Maximum zone-centre phonon frequency without LO shift, Young's modulus and elastic constant C44 of crystals that contain niobium

The table below lists the maximum zone-centre phonon frequency without LO shift, Young's modulus and elastic constant C44 of 10 crystals that contain niobium, as calculated with PET-MAD-S 1.6 in UPET. While the other quantities are calculated, the mean atomic mass is fixed by the chemical formula.

```
crystal               mean atomic mass (u)  max. phonon at Γ, no LO shift (cm⁻¹)  Young's modulus (GPa)  C44 (GPa)
Zr2TiNbN4 (P-6m2)                       47                                 670.5                    428     151.52
ZrTaNb4N6 (P3m1)                        61                                 679.2                    432     171.20
NbZn2BAs4 (I-4)                         67                                 539.7                     71      33.38
TiTa2Nb2Ru5 (P4/mmm)                   110                                 231.4                    140      66.16
TaNbC (P3m1)                            95                                 602.6                    250      68.18
Ta2Nb3C5 (P-6m2)                        70                                 580.8                    213      23.90
Nb3Al2WC2 (P3m1)                        68                                 621.1                    310     146.85
TiNb5N6 (R32)                           50                                 685.1                    448     180.62
TiNb3WC5 (R3m)                          57                                 627.3                    378     194.15
Zr2HfNbN4 (P-6m2)                       64                                 664.3                    420     152.31
```

Taken as a whole, the data suggest that a higher Young's modulus is usually accompanied by a higher maximum zone-centre phonon frequency without LO shift. The tendency does not hold for TiTa2Nb2Ru5 and NbZn2BAs4. With a Young's modulus of 140 GPa, TiTa2Nb2Ru5 exceeds NbZn2BAs4 (71 GPa) in this respect, but its maximum zone-centre phonon frequency without LO shift of 231.4 cm⁻¹ is lower than that of NbZn2BAs4, which is 539.7 cm⁻¹. The highest Young's modulus in the table belongs to TiNb5N6 (448 GPa), the lowest to NbZn2BAs4 (71 GPa).